## The calculated band gap, volume per atom and density of a set of crystals that contain arsenic

Using PBE in VASP 6.6.1, we calculated the band gap, volume per atom and density of 11 crystals that contain arsenic, and the results are collected in the table below. The figure for mean atomic mass is no product of the calculations: the formula fixes it.

| crystal | band gap (eV) | volume per atom (Å³) | mean atomic mass (u) | density (g/cm³) |
|---|---|---|---|---|
| GaIn4Sb4As (R3m) | 0.00 | 33.8 | 109.1 | 5.4 |
| Sr4Pd8BiSbAs4P2 (I4mm) | 0.00 | 21.1 | 94.7 | 7.5 |
| Al2InSbAs2 (Imm2) | 0.31 | 27.5 | 73.4 | 4.4 |
| Ba2Ti2Co2As4O (I4/mmm) | 0.00 | 20.1 | 73.1 | 6.1 |
| GaInAsP (Pm) | 0.00 | 25.1 | 72.6 | 4.8 |
| GaBAs2 (R3m) | 0.19 | 18.7 | 57.6 | 5.1 |
| AlGa2InAs2N2 (Pc) | 0.00 | 18.0 | 57.4 | 5.3 |
| Ga10SbAsP8 (Pm) | 0.27 | 22.0 | 57.1 | 4.3 |
| AlGa3As2P2 (I2_12_12_1) | 1.14 | 22.2 | 56.0 | 4.2 |
| Al12Sb2AsP9 (Cm) | 0.58 | 22.5 | 38.4 | 2.8 |
| LaAl2AsO6 (R32) | 1.12 | 10.7 | 36.4 | 5.7 |

As a loose trend, the mean atomic mass is lower in those crystals whose band gap is larger. The comparison of Al2InSbAs2 with AlGa2InAs2N2 goes against the trend. With 0.31 eV to 0.00 eV, Al2InSbAs2 has the larger band gap, but with 73.4 u to 57.4 u, its mean atomic mass is the higher of the two. The 5 crystals that contain aluminium have a mean band gap of 0.63 eV, against 0.08 eV for the rest.